**Progress table: density and volume per atom of crystals that contain nitrogen**

In this round I calculated density and volume per atom for 8 crystals that contain nitrogen using MACE with MACE-MPA-0, and I list the values here. The mean atomic mass column is taken from the formulas and not from any of the runs.

```json
[
  {"crystal": "MgVN2", "structure": "P3m1", "density (g/cm³)": 4.078, "volume per atom (Å³)": 10.512, "mean atomic mass (u)": 26},
  {"crystal": "ScAlInN3", "structure": "Imm2", "density (g/cm³)": 5.739, "volume per atom (Å³)": 11.033, "mean atomic mass (u)": 38},
  {"crystal": "Fe3N", "structure": "P6_322", "density (g/cm³)": 7.365, "volume per atom (Å³)": 10.233, "mean atomic mass (u)": 45},
  {"crystal": "GaCo6PdN2", "structure": "P4/mmm", "density (g/cm³)": 8.850, "volume per atom (Å³)": 10.466, "mean atomic mass (u)": 56},
  {"crystal": "TaNb2CN2", "structure": "Imm2", "density (g/cm³)": 10.003, "volume per atom (Å³)": 11.255, "mean atomic mass (u)": 68},
  {"crystal": "Cs3Zr3Cu2AuN6", "structure": "C222", "density (g/cm³)": 5.672, "volume per atom (Å³)": 21.088, "mean atomic mass (u)": 72},
  {"crystal": "LaHfNO2", "structure": "I2_12_12_1", "density (g/cm³)": 8.633, "volume per atom (Å³)": 13.980, "mean atomic mass (u)": 73},
  {"crystal": "Ga3Sb2N", "structure": "Imm2", "density (g/cm³)": 5.705, "volume per atom (Å³)": 22.639, "mean atomic mass (u)": 78}
]
```

The volume per atom ranges from 10.233 Å³ for Fe3N to 22.639 Å³ for Ga3Sb2N. Broadly, a crystal with a higher mean atomic mass also has a larger volume per atom in these results. The trend fails for Fe3N and MgVN2. Fe3N leads in mean atomic mass, 45 u to 26 u, and yet its volume per atom of 10.233 Å³ is smaller than the 10.512 Å³ of MgVN2. I see a further case with GaCo6PdN2 and ScAlInN3: GaCo6PdN2 has the higher mean atomic mass (56 u, compared with 38 u for ScAlInN3), but its volume per atom is smaller, at 10.466 Å³ against 11.033 Å³. I compared Cs3Zr3Cu2AuN6 and LaHfNO2, whose mean atomic mass is almost the same at 72 u and 73 u. Their volume per atom, however, is clearly different, 21.088 Å³ for the first and 13.980 Å³ for the second.